# Calculated defect formation energy and outward shift of the neighbours of point defects in crystals that contain potassium

This table reports calculated defect formation energy and outward shift of the neighbours for 18 point defects in crystals that contain potassium. All values come from MACE-MPA-0 calculations performed in MACE.

```json
[
  {"crystal": "KNb2CuO6", "crystal structure": "R32", "defect": "O vacancy (3-fold site), cell of 39 atoms", "defect formation energy (eV)": 3.53, "mean outward shift of neighbours (Å)": -0.298},
  {"crystal": "KBrO3", "crystal structure": "R3m", "defect": "O vacancy, cell of 44 atoms", "defect formation energy (eV)": 1.00, "mean outward shift of neighbours (Å)": -0.182},
  {"crystal": "KIr4O8", "crystal structure": "I4/m", "defect": "O vacancy (site 2 of 2), cell of 25 atoms", "defect formation energy (eV)": 3.19, "mean outward shift of neighbours (Å)": -0.155},
  {"crystal": "K2PtBr4", "crystal structure": "P4/mmm", "defect": "Pt-on-Br antisite, +2.4% biaxial strain in the (001) plane, cell of 28 atoms", "defect formation energy (eV)": 4.40, "mean outward shift of neighbours (Å)": -0.053},
  {"crystal": "KHgSb", "crystal structure": "P6_3/mmc", "defect": "Hg-on-Sb antisite, cell of 24 atoms", "defect formation energy (eV)": 0.65, "mean outward shift of neighbours (Å)": -0.034},
  {"crystal": "K2Be2AsP", "crystal structure": "P-6m2", "defect": "Be-on-As antisite, cell of 24 atoms", "defect formation energy (eV)": 4.33, "mean outward shift of neighbours (Å)": -0.009},
  {"crystal": "RbKIBr", "crystal structure": "P4/mmm", "defect": "I vacancy, cell of 31 atoms", "defect formation energy (eV)": 3.05, "mean outward shift of neighbours (Å)": 0.025},
  {"crystal": "K3Ta2NbB2O12", "crystal structure": "Amm2", "defect": "O vacancy (site 4 of 7), cell of 39 atoms", "defect formation energy (eV)": 5.02, "mean outward shift of neighbours (Å)": 0.049},
  {"crystal": "KTaO3", "crystal structure": "P4/mmm", "defect": "O vacancy (site 1 of 2), −1% biaxial strain in the (001) plane, cell of 29 atoms", "defect formation energy (eV)": 5.61, "mean outward shift of neighbours (Å)": 0.056},
  {"crystal": "KFe2As2", "crystal structure": "I4/mmm", "defect": "As-on-Fe antisite, cell of 25 atoms", "defect formation energy (eV)": 1.22, "mean outward shift of neighbours (Å)": 0.099},
  {"crystal": "RbKSn2O3", "crystal structure": "R-3m", "defect": "Rb vacancy, +1% biaxial strain in the (0001) plane, cell of 27 atoms", "defect formation energy (eV)": 1.68, "mean outward shift of neighbours (Å)": 0.107},
  {"crystal": "KLiTa2O6", "crystal structure": "R3", "defect": "O vacancy (3-fold site), cell of 29 atoms", "defect formation energy (eV)": 5.50, "mean outward shift of neighbours (Å)": 0.124},
  {"crystal": "K4ZnP2", "crystal structure": "R-3m", "defect": "Zn-on-P antisite, cell of 28 atoms", "defect formation energy (eV)": 2.34, "mean outward shift of neighbours (Å)": 0.145},
  {"crystal": "KH", "crystal structure": "rock salt", "defect": "H vacancy, cell of 31 atoms", "defect formation energy (eV)": 0.78, "mean outward shift of neighbours (Å)": 0.150},
  {"crystal": "CsKBr2", "crystal structure": "R-3m", "defect": "Cs-on-K antisite, cell of 28 atoms", "defect formation energy (eV)": -0.03, "mean outward shift of neighbours (Å)": 0.160},
  {"crystal": "K3BrCl2", "crystal structure": "P-6m2", "defect": "K vacancy (next to 6 Cl), cell of 23 atoms", "defect formation energy (eV)": 3.77, "mean outward shift of neighbours (Å)": 0.209},
  {"crystal": "KMnBi", "crystal structure": "P4/nmm", "defect": "Bi-on-Mn antisite, cell of 24 atoms", "defect formation energy (eV)": -0.20, "mean outward shift of neighbours (Å)": 0.294},
  {"crystal": "K4IrO4", "crystal structure": "I4/m", "defect": "O vacancy, cell of 35 atoms", "defect formation energy (eV)": 3.40, "mean outward shift of neighbours (Å)": 0.321}
]
```

Among the crystals in the table, the O vacancy in K4IrO4 has the largest outward shift of the neighbours, at 0.321 Å, and the O vacancy in KNb2CuO6 has the smallest outward shift of the neighbours, at −0.298 Å. No clear relation between outward shift of the neighbours and defect formation energy is apparent in this table.

The defects are neutral, and their energies refer to atoms exchanged with the pure elements.